**Crystals that contain palladium and their density and mean nearest-neighbour distance**

Here we collect the density and mean nearest-neighbour distance of 12 crystals that contain palladium. The values come from calculations with PBE, run in VASP 6.6.1.

```
crystal     structure  density (g/cm³)  mean nearest-neighbour distance (Å)
Na2PdO6           R-3              3.9                                 1.71
NaCuPdH4        I-4m2              4.5                                 1.84
Ni3PdSi4           Pm              6.3                                 2.32
Ni5Pd3Si8          Pm              6.5                                 2.33
BaPdO2         P4/mmm              7.0                                 2.25
Ni3PdSiGe        Pmma              8.4                                 2.39
Pd3PtSi4           Pm              8.6                                 2.45
PdPtRu2Si4         Pm              9.0                                 2.43
Cu3Pd3Sn2        R-3m              9.8                                 2.66
AuPdGe2        Pmn2_1             10.3                                 2.59
Pd4N            Pm-3m             10.4                                 2.23
FePd2Pt3         Pmmm             15.8                                 2.72
```

The mean nearest-neighbour distance and the density tend to rise together. A larger mean nearest-neighbour distance usually goes with a higher density. Ni3PdSiGe and Pd4N go against this trend. Ni3PdSiGe has the larger mean nearest-neighbour distance of the two, 2.39 Å against 2.23 Å. Yet its density is lower: 8.4 g/cm³ against 10.4 g/cm³.

The density ranges from 3.9 g/cm³ for Na2PdO6 to 15.8 g/cm³ for FePd2Pt3. Among these crystals, 3 contain platinum. Their mean density is 11.1 g/cm³. For the rest it is 7.5 g/cm³.